Mean nearest-neighbour distance, bulk modulus and elastic constant C13 for a set of crystals of four elements

Below are 11 crystals of four elements with their mean nearest-neighbour distance, bulk modulus and elastic constant C13, all calculated with PET-OMat-S using UPET.

```
crystal	structure	mean nearest-neighbour distance (Å)	bulk modulus (GPa)	C13 (GPa)
Cd8TeSe4S3	R3m	2.63	45	30.94
TiNbInC	P-6m2	2.38	130	75.20
V2NiPdSi2	R3m	2.39	141	124.88
ScNi2RuO6	R3	1.99	171	123.06
Sc2CrFeO6	R3	2.02	174	119.95
Fe5Co6NiPt2	P4mm	2.45	183	166.35
YSc3GaN5	R3m	2.26	183	83.52
Sc2Ga2InN5	R-3m	2.22	186	84.75
ZrVRuN3	P-6	2.09	234	169.55
Zr3HfNb2N6	P3m1	2.26	252	195.38
TiNbVN3	P3m1	2.13	273	215.33
```

The highest elastic constant C13 belongs to TiNbVN3, at 215.33 GPa, and the lowest elastic constant C13 to Cd8TeSe4S3, at 30.94 GPa. Where the elastic constant C13 is higher, the bulk modulus tends to be higher as well. V2NiPdSi2 breaks this tendency: its elastic constant C13 is higher than that of YSc3GaN5 (124.88 GPa against 83.52 GPa), yet its bulk modulus is lower (141 GPa against 183 GPa). Whether all these crystals can be made is not shown by such calculations, and some of them exist only on paper.